## A look at change in volume per atom and distance to the site's neighbours across chlorine-doped crystals

We calculated change in volume per atom and distance to the site's neighbours for 17 chlorine-doped crystals with MACE-MPA-0, using MACE, and put the results in the table below.

```
crystal    crystal structure                                                               defect  change in volume (%)  mean distance to neighbours (Å)
Sr2VGaO6               Fm-3m                                           Cl-doped, cell of 40 atoms                14.726                            2.684
RbTlO                 P4/nmm                                           Cl-doped, cell of 24 atoms                 4.959                            2.887
Ti3CN2                 P-3m1                                           Cl-doped, cell of 24 atoms                 4.865                            2.368
Fe3PO7                   R3m                                           Cl-doped, cell of 33 atoms                 4.626                            2.041
Sc2AlGaO6                 Cm                                           Cl-doped, cell of 40 atoms                 4.590                            2.559
CoPdO2                  R-3m                                           Cl-doped, cell of 28 atoms                 4.261                            2.181
Al2O3                   C2/m                                           Cl-doped, cell of 30 atoms                 3.848                            2.193
Cu7AgO4                 P2/m                                           Cl-doped, cell of 24 atoms                 3.724                            2.505
SnO2                P4_2/mnm  Cl-doped, −0.8% biaxial strain in the (001) plane, cell of 24 atoms                 3.578                            2.418
Sr2RuO4               I4/mmm                                           Cl-doped, cell of 35 atoms                 2.945                            2.447
Ba2ScTaO6               Pmm2                                           Cl-doped, cell of 40 atoms                 2.727                            2.489
ThN                rock salt                                           Cl-doped, cell of 32 atoms                 1.722                            2.739
MgCu2SiS4             Pmn2_1                                           Cl-doped, cell of 32 atoms                 1.137                            2.651
NiS2                    Pa-3                                           Cl-doped, cell of 24 atoms                 0.656                            2.498
ZnAlInSe4                I-4                                           Cl-doped, cell of 35 atoms                 0.310                            2.770
RuS2                    Pa-3                                           Cl-doped, cell of 48 atoms                 0.284                            2.446
Ga2TeS2               I4_1md                                           Cl-doped, cell of 30 atoms                 0.091                            2.610
```

The largest distance to the site's neighbours in the table belongs to Cl-doped RbTlO, at 2.887 Å, and the smallest to Cl-doped Fe3PO7, at 2.041 Å. There's no obvious trend connecting change in volume per atom with distance to the site's neighbours in these data. With change in volume per atom at 4.626 % and 4.590 %, Cl-doped Fe3PO7 and Cl-doped Sc2AlGaO6 are practically twins there, but not in distance to the site's neighbours, where they have 2.041 Å and 2.559 Å.